**Antimony vacancies in crystals that contain oxygen compared by maximum gap near the Fermi level and defect formation energy**

Using VASP 6.6.1 at the r2SCAN level, we computed the maximum gap near the Fermi level and defect formation energy of 6 antimony vacancies in crystals that contain oxygen. The table collects these results.

| crystal | crystal structure | defect | max. gap near the Fermi level (eV) | defect formation energy (eV) |
|---|---|---|---|---|
| PbSb2S3O3 | Cm | Sb vacancy, cell of 26 atoms | 0.719 | 4.529 |
| NbSbO4 | Pna2_1 | Sb vacancy, cell of 47 atoms | 1.724 | 5.662 |
| BSbO4 | I-4 | Sb vacancy, cell of 23 atoms | 1.098 | 10.818 |
| K2NbSbO6 | Pmm2 | Sb vacancy, cell of 39 atoms | 1.432 | 12.530 |
| PbSb2O6 | P-31m | Sb vacancy, cell of 26 atoms | 1.569 | 12.554 |
| Sr2GaSbO6 | I4/m | Sb vacancy, cell of 39 atoms | 2.385 | 13.084 |

Compare the defect formation energy with the maximum gap near the Fermi level: where one is higher, the other is usually larger too. The tendency does not hold for the Sb vacancy in K2NbSbO6 and the Sb vacancy in NbSbO4. The defect formation energy of the Sb vacancy in K2NbSbO6 is higher, 12.530 eV against 5.662 eV, but its maximum gap near the Fermi level, 1.432 eV, is smaller than that of the Sb vacancy in NbSbO4, 1.724 eV.

Each defect is neutral, and its energy is taken with the pure elements as the source and sink of atoms.